# Crystals of three elements compared by minimum optical phonon frequency, volume per atom, maximum zone-centre phonon frequency without LO shift and density

For 13 crystals of three elements, the table gives minimum optical phonon frequency, volume per atom, maximum zone-centre phonon frequency without LO shift and density. The values come from MACE-MPA-0+D3(BJ) calculations that I run in MACE 0.3.16.

```
crystal           min. optical phonon at Γ (cm⁻¹)  volume per atom (Å³)  max. phonon at Γ, no LO shift (cm⁻¹)  density (g/cm³)
TiBrN (Pmmn)                                 70.8                  18.0                                   586             4.35
LiBiBr4 (C2/m)                               44.7                  29.9                                   250             4.96
TaAl3O7 (Cmmm)                             −330.8                  10.5                                   923             5.36
Zr3GeO8 (C2/m)                               46.1                  12.2                                   754             5.39
GaIn3Sb4 (Pm)                                32.2                  33.1                                   203             5.65
AlBiSb2 (P-4m2)                              22.8                  34.6                                   291             5.75
GeSn2Se6 (P-31m)                             41.2                  24.4                                   209             5.94
HgCdSe2 (Pmn2_1)                             13.0                  29.3                                   176             6.67
HgCdTe2 (P3m1)                               22.2                  35.1                                   137             6.71
CdSnO3 (R32)                                 80.2                  13.1                                   618             7.08
LiTaN2 (R-3m)                              −190.3                  12.5                                   725             7.17
MgHfO3 (R32)                                137.1                  11.5                                   679             7.23
Bi2TeSe (P3m1)                               20.6                  31.7                                   167             8.19
```

Sorting by density does not bring the maximum zone-centre phonon frequency without LO shift into any clear order in this set. Averaged over the crystals that contain selenium, 3 in all, the density is 6.93 g/cm³. For the rest it is 5.96 g/cm³. The density is highest for Bi2TeSe, at 8.19 g/cm³, and lowest for TiBrN, at 4.35 g/cm³. In this table, a negative frequency stands for an imaginary one. Wherever a negative value shows up, the structure is not stable in this form.